We run LDA (VWN) calculations in FLEUR on 10 crystals of space group Cmmm and collect their Fermi velocity and density of states near the Fermi level in the table below. We don't relax the structures in these runs. That step uses PBEsol, a different method, and happens first.

\begin{tabular}{lrr}
\hline
crystal & mean Fermi velocity (×10⁵ m/s) & DOS within 0.2 eV of the Fermi level (states/eV per atom) \\
\hline
WMo & 7.78 & 0.55 \\
NbAg & 5.29 & 0.77 \\
Fe2PdPt & 4.18 & 0.68 \\
HfTiSi2 & 4.01 & 0.50 \\
HfTiGe2 & 3.77 & 0.48 \\
FePt3 & 3.72 & 1.03 \\
FeCo & 3.21 & 1.02 \\
MnNi2Pt & 2.82 & 1.07 \\
FeNi2Pt & 2.73 & 1.07 \\
Ni2PdPt & 2.46 & 1.74 \\
\hline
\end{tabular}

When the density of states near the Fermi level goes up, the Fermi velocity mostly goes down. Not every pair follows it. NbAg has a density of states near the Fermi level of 0.77 states/eV per atom and HfTiGe2 one of 0.48 states/eV per atom, but the Fermi velocity of NbAg is 5.29 ×10⁵ m/s, which is higher than the 3.77 ×10⁵ m/s of HfTiGe2.